For each of 9 crystals that contain zirconium, we calculated the volume per atom and Debye temperature with PBEsol, using the unnamed code.

| crystal | volume per atom (Å³) | elastic Debye temperature (K) |
|---|---|---|
| ZrHfSe4 (P2_1/m) | 22.38 | 252.7 |
| ZrTaCu2 (P-6m2) | 15.80 | 262.4 |
| Zr3Te2Se (Cmcm) | 21.93 | 349.6 |
| SrZrSi2 (Amm2) | 21.89 | 365.4 |
| ZrHfN (Pmn2_1) | 15.39 | 407.9 |
| ZrSn2N4 (R3m) | 13.34 | 487.2 |
| Sr3Zr2RuO9 (P-3m1) | 13.27 | 547.0 |
| Zr2HfTiN4 (I-4m2) | 11.15 | 650.9 |
| ZrNbV2N4 (P4/mmm) | 9.98 | 716.6 |

ZrHfSe4 and ZrNbV2N4 mark the lower and upper limits of the Debye temperature, with 252.7 K and 716.6 K respectively. There is a general trend for the Debye temperature to fall as the volume per atom rises, although it does not hold for every crystal. The trend has exceptions. Zr3Te2Se has a larger volume per atom than ZrTaCu2 (21.93 Å³ against 15.80 Å³), yet its Debye temperature, 349.6 K, is higher than that of ZrTaCu2, 262.4 K.